### A table of calculated bulk modulus and transverse speed of sound for crystals that contain sodium

Using UPET and PET-MAD-S 1.6, we determined the bulk modulus and transverse speed of sound of 14 crystals that contain sodium. The table summarizes these results.

| crystal | bulk modulus (GPa) | transverse speed of sound (km/s) |
|---|---|---|
| CsNaGeBr6 (F-43m) | 14.7 | 1.3 |
| Na2AlCoO4 (C2/m) | 139.7 | 4.8 |
| Na5Ag3Se4 (P-43m) | 35.5 | 1.9 |
| Na3ClF2 (C2/c) | 23.6 | 2.4 |
| Na9SbP2 (Immm) | 25.2 | 2.6 |
| Na2Mg2SbAs (Pccm) | 30.1 | 2.3 |
| NaLi2Si (I4/mmm) | 31.0 | 3.8 |
| KNaPdH4 (I-4m2) | 19.0 | 1.9 |
| CsNa3Se6 (Cm) | 18.8 | 1.6 |
| CsNaGeF6 (F-43m) | 29.3 | 1.7 |
| Rb2Na2Se3S3 (Cm) | 18.9 | 1.8 |
| NaAsF4 (Cmmm) | 49.3 | 2.4 |
| Na2Bi2TeS3 (Cm) | 34.9 | 2.0 |
| CsNaGeH6 (F-43m) | 20.2 | 1.2 |

- Crystals with a higher bulk modulus mostly showed a higher transverse speed of sound as well.
- One deviation concerned Na5Ag3Se4 and Na9SbP2. Although Na5Ag3Se4 had the higher bulk modulus, with 35.5 GPa against 25.2 GPa, its transverse speed of sound (1.9 km/s) was lower than that of Na9SbP2 (2.6 km/s).
- A second deviation was observed for CsNaGeF6, whose bulk modulus of 29.3 GPa exceeded the 19.0 GPa of KNaPdH4, and whose transverse speed of sound of 1.7 km/s was nonetheless lower than that of KNaPdH4 (1.9 km/s).
- The transverse speed of sound ranged from 1.2 km/s for CsNaGeH6 to 4.8 km/s for Na2AlCoO4.
- Grouping the crystals showed a mean transverse speed of sound of 1.4 km/s for the 4 that contain caesium, against 2.6 km/s for all others.